### Results for films with (110) faces, density of states near the Fermi level and work function

Below you'll find density of states near the Fermi level and work function of 8 films with (110) faces, as calculated with r2SCAN in GPAW. All calculations start from structures already relaxed with PBEsol.

| crystal | crystal structure | film | DOS within 0.2 eV of the Fermi level (states/eV per atom) | work function (eV) |
|---|---|---|---|---|
| BaHg(110) | CsCl type | 17.3 Å | 0.815 | 2.53 |
| TaC(110) | zinc blende | 10.2 Å | 0.351 | 4.05 |
| In4Cu(110) | Ccce | 5.4 Å | 0.488 | 4.19 |
| AlCu(110) | P4/mmm | 11.8 Å | 0.317 | 4.52 |
| TiTaAl2(110) | Pmmm | 9.3 Å | 0.798 | 4.56 |
| AlRu(110) | CsCl type | 6.3 Å | 0.820 | 4.74 |
| Al2GaCo3(110) | P4/mmm | 6.0 Å | 0.783 | 4.89 |
| CoSi2(110) | fluorite | 9.4 Å | 0.512 | 4.97 |

For AlCu(110) the density of states near the Fermi level is 0.317 states/eV per atom, the lowest in the set, whereas AlRu(110) reaches 0.820 states/eV per atom, the highest. There's no obvious connection between density of states near the Fermi level and work function in these numbers. The density of states near the Fermi level of BaHg(110) (0.815 states/eV per atom) is close to that of AlRu(110) (0.820 states/eV per atom). Their work function, however, is 2.53 eV and 4.74 eV respectively.